### Calculated work function and density of states near the Fermi level for films with (001) faces

For 13 films with (001) faces I computed the work function and density of states near the Fermi level with optB86b-vdW in VASP 6.6.1, and the results are collected in the table below. These calculations start from structures that had already been relaxed with PBE.

```
crystal       crystal structure                     film  work function (eV)  DOS within 0.2 eV of the Fermi level (states/eV per atom)
Al5GaCo(001)                  –  13 Å, Ga at the surface                 4.3                                                      0.448
Al6Co(001)                    –  13 Å, Al at the surface                 4.2                                                      0.444
CoNiSi2(001)               P2_1                    4.5 Å                 4.9                                                      0.560
TiPd(001)                  Pmma                    9.8 Å                 4.1                                                      1.233
FeB(001)                   Pnma                    8.0 Å                 4.9                                                      0.687
TaW2(001)                  Fmmm                   13.6 Å                 5.0                                                      0.630
PtIrSi2(001)             P2_1/m                   12.2 Å                 4.8                                                      0.306
FeReMo(001)                   –  13 Å, Re at the surface                 5.5                                                      1.035
Ta(001)                       –  10 Å, Ta at the surface                 4.0                                                      0.852
Ti2NbN3(001)             I4/mmm                   19.4 Å                 3.5                                                      0.457
PdSe2(001)                 Pa-3                    6.2 Å                 5.3                                                      0.254
Cu2Pt(001)                    –  11 Å, Pt at the surface                 5.9                                                      0.673
IrW(001)                   Pmma                   19.4 Å                 5.3                                                      0.765
```

Of all the entries, Cu2Pt(001) shows the largest work function (5.9 eV) and Ti2NbN3(001) the smallest (3.5 eV). The density of states near the Fermi level does not follow the work function in any clear way in this set.